**Calculated electron affinity, ionisation energy and band gap for films that contain oxygen**

Each row is one of 7 films that contain oxygen, and the columns give the electron affinity, ionisation energy and band gap. The numbers are calculated, using TPSS as implemented in VASP 6.6.1. The geometry of each crystal comes from an earlier relaxation with r2SCAN.

```json
[
  {"crystal": "ThSO(100)", "crystal structure": "P4/nmm", "film": "5.9 Å", "electron affinity (eV)": 2.7, "ionisation energy (eV)": 5.311, "band gap (eV)": 2.6},
  {"crystal": "SiGeO4(100)", "crystal structure": "Cmmm", "film": "15.3 Å", "electron affinity (eV)": 4.9, "ionisation energy (eV)": 8.011, "band gap (eV)": 3.1},
  {"crystal": "SiO2(001)", "crystal structure": "C2/c", "film": "3.4 Å", "electron affinity (eV)": 3.3, "ionisation energy (eV)": 8.436, "band gap (eV)": 5.1},
  {"crystal": "Cs2O(11-20)", "crystal structure": "R-3m", "film": "6.2 Å", "electron affinity (eV)": 1.2, "ionisation energy (eV)": 2.229, "band gap (eV)": 1.0},
  {"crystal": "RbO(100)", "crystal structure": "Immm", "film": "6.2 Å", "electron affinity (eV)": 1.1, "ionisation energy (eV)": 1.987, "band gap (eV)": 0.9},
  {"crystal": "LiInO2(110)", "crystal structure": "I4_1/amd", "film": "7.7 Å", "electron affinity (eV)": 3.6, "ionisation energy (eV)": 5.151, "band gap (eV)": 1.5},
  {"crystal": "GeO2(101)", "crystal structure": "rutile", "film": "7.3 Å", "electron affinity (eV)": 5.1, "ionisation energy (eV)": 7.304, "band gap (eV)": 2.2}
]
```

The band gap and the ionisation energy mostly go up together here. Where the band gap is larger, the ionisation energy is usually higher too. Not every pair fits. For ThSO(100) the band gap is 2.6 eV and for GeO2(101) it is 2.2 eV, so ThSO(100) is ahead there. Its ionisation energy, however, is lower: 5.311 eV for ThSO(100), 7.304 eV for GeO2(101). Of all the crystals here, SiO2(001) has the largest band gap, at 5.1 eV, and RbO(100) has the smallest, at 0.9 eV.